Listed here are 10 crystals that contain selenium with their bulk modulus and mean nearest-neighbour distance, each obtained from a PBEsol calculation in VASP.

```
crystal        structure  bulk modulus (GPa)  mean nearest-neighbour distance (Å)
Zn2SeS                Cm               71.82                               2.3546
SiSe2              I-42d               22.85                               2.2937
CsYSe2              R-3m               38.70                               3.0353
Mg3HgTe2Se2         Pmmm               57.07                               2.8278
Hg4TeSeS2           P3m1               50.83                               2.5984
Cd4TeSeS2             Pm               52.21                               2.5756
Ge4TeSe3             R3m               46.86                               2.6768
FeTeSe            Pmn2_1              122.27                               2.4099
Hg5TeSe4           I-4m2               49.26                               2.6826
CaMg2ZnCd2Se6         Cm               47.39                               2.5579
```

For mean nearest-neighbour distance, the range runs from 2.2937 Å for SiSe2 up to 3.0353 Å for CsYSe2. Here, mean nearest-neighbour distance seems unrelated to bulk modulus.